The work function and density of states near the Fermi level of films with (010) faces

Below are 6 films with (010) faces. For each, the work function and density of states near the Fermi level were calculated. The calculations used LDA in SIESTA. Before these calculations, the structures had been relaxed with r2SCAN.

| crystal | crystal structure | film | work function (eV) | DOS within 0.2 eV of the Fermi level (states/eV per atom) |
|---|---|---|---|---|
| HfTi2CN2(010) | Imm2 | 4.3 Å | 3.0 | 0.47 |
| ZrHf2TiN4(010) | C2/m | 6.3 Å | 3.0 | 0.50 |
| Nb2CrCN2(010) | Imm2 | 6.5 Å | 3.7 | 0.52 |
| TiAl4Co(010) | Amm2 | 9.8 Å | 4.1 | 0.68 |
| MoAs2(010) | C2/m | 4.9 Å | 4.8 | 0.66 |
| PdPtSi2(010) | P2_1/m | 3.6 Å | 5.0 | 0.66 |

Split the table in two. The 3 crystals that contain nitrogen average 3.2 eV in work function. The others average 4.6 eV. Where the work function is larger, the density of states near the Fermi level is mostly higher too. PdPtSi2(010) is an exception. Its work function is larger than that of TiAl4Co(010), 5.0 eV against 4.1 eV. Yet its density of states near the Fermi level is lower, 0.66 states/eV per atom against 0.68 states/eV per atom.